Below are 16 crystals of four elements with their formation energy, mean nearest-neighbour distance and density. The values come from calculations with PBE, run in GPAW 26.7.0.

```
crystal     structure  formation energy (eV/atom)  mean nearest-neighbour distance (Å)  density (g/cm³)
Ba2Hf3PbO9     P4/mmm                     -3.0292                               2.2686            8.683
La2TiFeO6       Fm-3m                     -2.7677                               2.1231            6.392
TiTaPb2O6      P4/mmm                     -2.1722                               2.1574            9.326
Mg2ZnCdO4        P4mm                     -1.8365                               2.1108            5.502
SiGeSn2O8         P-1                     -1.7915                               1.8780            6.087
Sr2CuTeO2      P4/mmm                     -1.7197                               2.4632            5.487
ZnCdSnO4       Pmc2_1                     -1.3532                               2.0219            6.410
Cs4SnPCl3       P-6m2                     -1.2311                               3.3216            3.010
Hf4AlInC2       P-6m2                     -0.7296                               2.4745           10.547
ScVSiGe            Pm                     -0.5153                               2.5418            5.057
HfPd2PtGe2       P2/m                     -0.4834                               2.6609           12.177
CdPb3TeSe3         Cm                     -0.4673                               2.8737            7.344
NaYInAg          P4mm                     -0.2116                               3.1584            5.461
Co3W3Si2Ge        P-6                     -0.1760                               2.3863           12.132
Li2MgGe2Pb        R3m                     -0.1696                               2.7249            4.786
GaIn2Sb2As         Pm                     -0.1664                               2.6665            5.382
```

The formation energy ranges from -3.0292 eV/atom for Ba2Hf3PbO9 to -0.1664 eV/atom for GaIn2Sb2As. Crystals with a higher formation energy mostly have a larger mean nearest-neighbour distance. The tendency does not hold for Co3W3Si2Ge and Cs4SnPCl3. The formation energy of Co3W3Si2Ge is higher (-0.1760 eV/atom, against -1.2311 eV/atom for Cs4SnPCl3). Its mean nearest-neighbour distance is smaller (2.3863 Å, against 3.3216 Å). Mean formation energy of the 7 crystals that contain oxygen: -2.0957 eV/atom. Mean formation energy of the others: -0.4611 eV/atom.